We calculated the mean nearest-neighbour distance and density of 9 crystals of space group I-4m2 with MACE-MPA-0, using MACE 0.3.16, and collected the results in the table. You can get the mean atomic mass from the formula alone, without any calculation of the crystal.

| crystal | mean nearest-neighbour distance (Å) | mean atomic mass (u) | density (g/cm³) |
|---|---|---|---|
| TaSi2BiO8 | 1.75 | 47.84 | 6.668 |
| SrTaNiAs2 | 2.69 | 95.42 | 7.428 |
| Ge2SnPb2C | 2.52 | 115.06 | 7.310 |
| LaCoAgGe2 | 2.68 | 90.19 | 7.759 |
| Si9C | 2.25 | 26.48 | 2.425 |
| AlIn2Sb2As | 2.70 | 95.84 | 4.999 |
| PbSb | 3.19 | 164.48 | 8.723 |
| BaFeCoAs2 | 2.54 | 80.39 | 6.752 |
| NbAlO4 | 1.95 | 30.65 | 4.250 |

- The mean nearest-neighbour distance ranges from 1.75 Å for TaSi2BiO8 up to 3.19 Å for PbSb.
- As a rule, the higher the mean atomic mass, the larger the mean nearest-neighbour distance, though not without exceptions.
- An exception is TaSi2BiO8: its mean atomic mass is higher than that of Si9C (47.84 u against 26.48 u), yet its mean nearest-neighbour distance is smaller (1.75 Å against 2.25 Å).
- Likewise, Ge2SnPb2C has a higher mean atomic mass than SrTaNiAs2 (115.06 u and 95.42 u), while its mean nearest-neighbour distance is smaller (2.52 Å and 2.69 Å).